This memo covers 8 crystals of space group R32. For each, elastic constant C11, Poisson's ratio and elastic constant C33 were calculated with MACE-MPA-0, using MACE.

```
crystal    C11 (GPa)  Poisson's ratio  C33 (GPa)
MgSiO3         355.7           0.2603      426.0
MgGeO3         291.7           0.2636      317.2
Ta2CuHgO6      204.9           0.3343      238.8
TiFeO3         207.8           0.4168      238.2
ZrCdO3         203.6           0.3758      171.0
Sc2TiAlO6      265.1           0.3615      167.2
LaIn2BO6       144.4           0.4132      137.6
LuYS3          104.6           0.3279       96.4
```

Crystals with a higher elastic constant C33 mostly have a higher elastic constant C11 as well. Ta2CuHgO6 and Sc2TiAlO6 do not fit. With 238.8 GPa against 167.2 GPa, Ta2CuHgO6 has the higher elastic constant C33. Its elastic constant C11, 204.9 GPa, is nonetheless lower than that of Sc2TiAlO6, 265.1 GPa. The elastic constant C33 of MgSiO3 is the highest in the set (426.0 GPa). The elastic constant C33 of LuYS3 is the lowest (96.4 GPa).